For 15 crystals that contain chlorine, the formation energy, volume per atom and minimum optical phonon frequency were calculated with vdW-DF-cx using SIESTA, and the results are given below.

```
crystal           structure  formation energy (eV/atom)  volume per atom (Å³)  min. optical phonon at Γ (cm⁻¹)
LiNbCl6                 R-3                      -1.679                 22.72                            92.09
Zn2NCl                 P3m1                      -0.478                 16.51                            89.41
Ba2Cl2O                Ibam                      -2.979                 28.33                            70.92
Sc2Br3Cl3                R3                      -2.429                 26.50                            66.66
Ag3SCl                   R3                      -0.244                 21.26                            59.24
AlCuNCl                 R3m                      -0.191                 15.63                            48.55
Cd2I3Cl                R-3m                      -1.065                 33.53                            42.62
Cs3BrCl2               Immm                      -2.308                 43.65                            39.47
Cu4BN2Cl             P4/mmm                       0.053                 12.03                            22.34
AlInPCl                 R3m                      -0.609                 23.32                            17.05
ZrPCl                 P-4m2                      -1.027                 21.21                           -62.31
KPbCl3     cubic perovskite                      -1.740                 34.65                           -64.51
KAl2TlCl8              Cmmm                      -1.825                 25.51                           -68.67
AlAgPCl                 R3m                      -0.472                 19.39                           -73.24
KAlNCl                  R3m                      -0.306                 25.93                          -119.36
```

In this table, the formation energy and the minimum optical phonon frequency show no clear relation. LiNbCl6 has the highest minimum optical phonon frequency in the table, 92.09 cm⁻¹, and KAlNCl has the lowest, -119.36 cm⁻¹. In the phonon table, negative frequencies stand for imaginary frequencies. They show that the structure is not stable in this form. Whether all of these crystals can be made is not shown by the calculations, and some exist only on paper.